We calculate the density, lattice parameter a and lattice parameter b of 9 crystals of space group Pc with r2SCAN+rVV10 in the unnamed plane-wave code, and the table below gives the results.

```
crystal,density (g/cm³),a (Å),b (Å)
GePS3,2.91,6.40,7.44
SiPS3,2.21,6.34,7.31
LuTaO4,9.70,5.14,5.09
ZrVO4,5.36,4.87,4.93
NaLiNb2Br12,4.24,6.56,7.11
MgZnSi2N4,4.04,5.00,5.24
TaAlO4,7.78,4.75,4.74
SnPS3,3.50,6.54,7.46
ScTaO4,7.48,5.00,5.07
```

Of all entries, LuTaO4 shows the highest density (9.70 g/cm³) and SiPS3 the lowest density (2.21 g/cm³). The density tends to fall as the lattice parameter b rises: where the lattice parameter b is larger, the density is mostly lower. LuTaO4 and ZrVO4 go against this tendency: LuTaO4 has the larger lattice parameter b (5.09 Å against 4.93 Å), yet its density is higher, 9.70 g/cm³ against 5.36 g/cm³. The series SiPS3 2.21 g/cm³, GePS3 2.91 g/cm³, SnPS3 3.50 g/cm³ replaces one element by the next one down the group, and each step raises the density.